Films with (001) faces: mean nearest-neighbour distance and surface energy

PET-OMat-S calculations in UPET supply the mean nearest-neighbour distance and surface energy for the 9 films with (001) faces of this table.

```
crystal	crystal structure	film	mean nearest-neighbour distance (Å)	surface energy (J/m²)
TiPdSi2(001)	P2_1/m	13.7 Å	2.446	1.676
LuBi(001)	rock salt	12.3 Å	3.086	0.438
YSb(001)	rock salt	15.3 Å	3.065	0.518
Ni2Pt(001)	Immm	3.9 Å	2.437	2.011
Ti2VC3(001)	Immm	4.5 Å	2.077	3.337
CsI(001)	rock salt	7.8 Å	3.862	0.061
Cr3Te4(001)	C2/m	12.3 Å	2.670	0.774
NiPdSiGe(001)	P2_1/m	6.0 Å	2.356	1.041
Hf2Au(001)	I4/mmm	11.5 Å	2.928	2.343
```

CsI(001) has the largest mean nearest-neighbour distance in the table (3.862 Å). The smallest belongs to Ti2VC3(001) (2.077 Å). In most cases, a crystal with a larger mean nearest-neighbour distance has a lower surface energy. Hf2Au(001) runs against this: its mean nearest-neighbour distance is larger than that of NiPdSiGe(001) (2.928 Å against 2.356 Å), yet its surface energy is higher (2.343 J/m² against 1.041 J/m²).